Computed maximum shift of a host atom and outward shift of the neighbours for silicon vacancies

For 11 silicon vacancies, the table gives the maximum shift of a host atom and outward shift of the neighbours. The calculations used PBEsol as implemented in the unnamed code.

```
crystal     crystal structure                                                                             defect  max. shift of a host atom (Å)  mean outward shift of neighbours (Å)
Si6GeC5                    Cm                                         Si vacancy (site 2 of 6), cell of 35 atoms                          0.293                                   0.3
CoNiPt2Si4                 Pm                                         Si vacancy (site 2 of 4), cell of 31 atoms                          0.112                                   0.0
W2MoSi5Ge                  Cm                    Si vacancy (next to 1 Ge, 1 Mo, 4 Si and 4 W), cell of 26 atoms                          0.132                                   0.0
ZrTiSi4                  F222                         Si vacancy (next to 9 Si, 2 Ti and 3 Zr), cell of 35 atoms                          0.098                                   0.0
Ti3NbSi4                 Pmmm                               Si vacancy (next to 4 Si and 8 Ti), cell of 31 atoms                          0.213                                   0.0
SiO2                     Ima2                                                       Si vacancy, cell of 35 atoms                          0.548                                  -0.1
Si5Ge3                   Amm2  Si vacancy (site 3 of 4), +1% biaxial strain in the (100) plane, cell of 31 atoms                          0.367                                  -0.1
SiGe2Sn                 P-4m2                                                       Si vacancy, cell of 31 atoms                          0.450                                  -0.4
Si5GeSnC                   Cm                                         Si vacancy (site 4 of 5), cell of 31 atoms                          0.921                                  -0.5
InCuSiSe4                 I-4                                                       Si vacancy, cell of 34 atoms                          0.820                                  -0.5
Si7Sn3                    R3m                                         Si vacancy (site 1 of 7), cell of 29 atoms                          2.034                                  -0.6
```

The maximum shift of a host atom tends to fall as the outward shift of the neighbours rises. The Si vacancy in Si6GeC5 and the Si vacancy in CoNiPt2Si4 go against this tendency. The outward shift of the neighbours of the Si vacancy in Si6GeC5 is larger (0.3 Å against 0.0 Å), yet its maximum shift of a host atom is larger (0.293 Å against 0.112 Å). The Si vacancy in Si7Sn3 has the largest maximum shift of a host atom, at 2.034 Å, and the Si vacancy in ZrTiSi4 the smallest, at 0.098 Å.